## Shear modulus, longitudinal speed of sound, minimum optical phonon frequency and transverse speed of sound of crystals that contain phosphorus

For 9 crystals that contain phosphorus, we calculate the shear modulus, longitudinal speed of sound, minimum optical phonon frequency and transverse speed of sound with PBE, running the calculations in VASP 6.6.1, and collect the results in the table below.

```
crystal     structure  shear modulus (GPa)  longitudinal speed of sound (km/s)  min. optical phonon at Γ (cm⁻¹)  transverse speed of sound (km/s)
Al3AsP2         I-4m2                   45                               7.019                           106.69                               4.0
InBPN             R3m                   73                               6.660                           141.62                               3.8
TaWMo2P4         Pmm2                  135                               6.486                            75.18                               3.8
Ga3As2P         I-4m2                   44                               5.117                            71.89                               3.0
KLi2PS4         I-42m                   16                               4.988                            83.02                               2.8
AlIn4As3P2        R3m                   29                               4.459                            33.56                               2.5
Mg4PBr5         P-62m                   10                               3.709                            46.27                               1.8
In5Sb2As2P        R3m                   16                               3.542                            26.92                               1.8
LiPSe2           C2/m                   12                               3.032                            49.47                               1.8
```

Crystals with a higher transverse speed of sound mostly have a higher longitudinal speed of sound as well.